Computed maximum shift of a host atom and outward shift of the neighbours, point defects in crystals that contain aluminium

Included here are 20 point defects in crystals that contain aluminium, each with its maximum shift of a host atom and outward shift of the neighbours. The calculations were carried out in SevenNet at the SevenNet-0 level.

| crystal | crystal structure | defect | max. shift of a host atom (Å) | mean outward shift of neighbours (Å) |
|---|---|---|---|---|
| TiTaAl6 | P-6m2 | Ti-on-Al antisite (site 1 of 2), cell of 24 atoms | 0.119 | -0.01 |
| Al4CoNi3 | Im-3m | Ni-on-Al antisite, cell of 32 atoms | 0.092 | 0.06 |
| Al5Rh2 | P6_3/mmc | Rh vacancy (9-fold site), cell of 27 atoms | 0.148 | -0.08 |
| Al2AsP | R3m | Al-on-As antisite, +1.2% biaxial strain in the (0001) plane, cell of 28 atoms | 0.118 | 0.10 |
| Al4AsP3 | Amm2 | As vacancy, −1% biaxial strain in the (001) plane, cell of 31 atoms | 0.505 | -0.40 |
| GaAlAs2 | P2/m | Ga vacancy, cell of 31 atoms | 1.207 | 0.25 |
| Y2ScAlN4 | R3m | N vacancy (next to 6 Y), cell of 31 atoms | 0.082 | 0.07 |
| AlIn3O6 | R3 | Al-on-In antisite (site 2 of 3), cell of 40 atoms | 0.247 | -0.18 |
| CaAl2Ni3 | P6/mmm | Ca vacancy, cell of 35 atoms | 1.521 | 0.04 |
| Al4SbAs2P | I-4 | As vacancy (site 2 of 2), cell of 31 atoms | 0.470 | -0.46 |
| LaAlO3 | I4/mcm | La vacancy, cell of 39 atoms | 0.223 | 0.11 |
| Al2SbAs | R3m | Sb-on-As antisite, cell of 28 atoms | 0.156 | 0.15 |
| Al2NiO4 | spinel | Ni-on-Al antisite, cell of 28 atoms | 0.137 | 0.11 |
| Hf4Al2CN | P-3m1 | N vacancy, cell of 31 atoms | 0.077 | 0.05 |
| AlFe2B2 | Cmmm | Fe-on-Al antisite, cell of 25 atoms | 0.128 | -0.13 |
| Al2Ga3N5 | Cm | N vacancy (site 3 of 5), cell of 29 atoms | 0.163 | -0.10 |
| YAl2GaN4 | P-42m | Y vacancy, cell of 31 atoms | 0.065 | -0.01 |
| Al2CuAgO4 | P-6m2 | Ag vacancy, cell of 31 atoms | 0.053 | 0.05 |
| MgAlGaO4 | R3m | O vacancy (next to 1 Ga and 3 Mg), cell of 27 atoms | 0.703 | -0.15 |
| AlInO3 | C2/m | In-on-Al antisite, cell of 30 atoms | 0.297 | 0.24 |

There is no discernible trend connecting outward shift of the neighbours with maximum shift of a host atom in this set.